For 13 crystals of four elements, the table gives the electronic permittivity and band gap obtained from r2SCAN+D3(BJ)-ATM calculations in the unnamed plane-wave code. Relaxation of the crystal structures had been done beforehand with r2SCAN.

| crystal | electronic relative permittivity | band gap (eV) |
|---|---|---|
| Li2YSbTe4 (P2/m) | 11.041 | 1.119 |
| Al2Ga3InP6 (C2) | 8.725 | 1.875 |
| Ga2InAg3S6 (C2/m) | 7.004 | 1.398 |
| Ac2AsH2Br (P-3m1) | 6.763 | 1.861 |
| Ac2PH2Br (P-3m1) | 6.499 | 1.956 |
| SiGe4SnN8 (Pm) | 4.876 | 2.411 |
| Mg2SiSnN4 (P2_1) | 4.774 | 2.786 |
| NaZr2BiO6 (R3) | 4.765 | 3.707 |
| Si2Ge3SnN8 (Pm) | 4.668 | 2.736 |
| Mg2SiGeN4 (P2_1) | 4.352 | 4.056 |
| Sc2SiGeO7 (Cm) | 3.448 | 5.033 |
| La2SiGeO7 (Cm) | 3.267 | 4.906 |
| ZrSi3Ge2O12 (P1) | 2.707 | 5.133 |

Where the electronic permittivity is higher, the band gap is usually smaller. The tendency does not hold for Al2Ga3InP6 and Ga2InAg3S6. Of the two, Al2Ga3InP6 has the higher electronic permittivity (8.725 against 7.004), while its band gap is larger: 1.875 eV against 1.398 eV. On average, the electronic permittivity is 4.013 for the 7 crystals that contain silicon and 7.466 for the rest. Of all entries, Li2YSbTe4 shows the highest electronic permittivity and ZrSi3Ge2O12 the lowest, with 11.041 and 2.707 respectively. It remains open from calculations of this kind whether all these crystals can be made, since some exist only on paper.